**Calculated maximum zone-centre phonon frequency without LO shift, volume per atom and minimum optical phonon frequency for crystals that contain tin**

This memo covers 8 crystals that contain tin. For each one the table gives the maximum zone-centre phonon frequency without LO shift, volume per atom and minimum optical phonon frequency, calculated with PBEsol in Quantum ESPRESSO.

| crystal | structure | max. phonon at Γ, no LO shift (cm⁻¹) | volume per atom (Å³) | min. optical phonon at Γ (cm⁻¹) |
|---|---|---|---|---|
| ZrSi2SnO8 | I-4m2 | 991 | 10.81 | 129.54 |
| Si2SnC3 | Cmc2_1 | 827 | 11.90 | 141.17 |
| LiNi2Sn | Heusler | 410 | 12.95 | 156.00 |
| Ba2ZrSnO6 | P4/mmm | 708 | 14.36 | 85.92 |
| Ba2SnO4 | I4/mmm | 602 | 16.32 | 88.06 |
| NbCoSn | half-Heusler | 259 | 17.04 | 212.65 |
| GeSnS2 | Cm | 236 | 21.47 | 55.82 |
| SnPbTe2 | P4/mmm | 86 | 32.08 | 13.08 |

The volume per atom ranges from 10.81 Å³ for ZrSi2SnO8 to 32.08 Å³ for SnPbTe2. Sorting the table by maximum zone-centre phonon frequency without LO shift puts most crystals in roughly the reverse order by volume per atom, so a higher maximum zone-centre phonon frequency without LO shift usually means a smaller volume per atom. One exception is Ba2ZrSnO6: its maximum zone-centre phonon frequency without LO shift is higher than that of LiNi2Sn (708 cm⁻¹ against 410 cm⁻¹), yet its volume per atom is larger (14.36 Å³ against 12.95 Å³).